The following table reports the distance to the site's neighbours and maximum atomic spin moment of 6 point defects in crystals that contain nickel. All values were computed at the PBEsol level with the unnamed plane-wave code.

```
crystal,crystal structure,defect,mean distance to neighbours (Å),max. spin moment of an atom (μB)
Ni7Au,Fm-3m,"Zn-doped, cell of 32 atoms",2.4574,0.66
Ni3Pt4,Cm,8.33% Ag,2.7026,0.78
Al4CoNiPt2,Amm2,"Fe-doped, +1.5% biaxial strain in the (001) plane, cell of 32 atoms",2.7282,0.79
CrNiSe2,P-3m1,"N-doped, cell of 36 atoms",2.3521,2.56
FeNiI4,–,"4.17% Te, sheet",2.5477,3.32
MnNi,CsCl type,"Ag-doped, cell of 32 atoms",2.5761,3.34
```

A comparison of the maximum atomic spin moment with the distance to the site's neighbours reveals no clear trend for the crystals listed.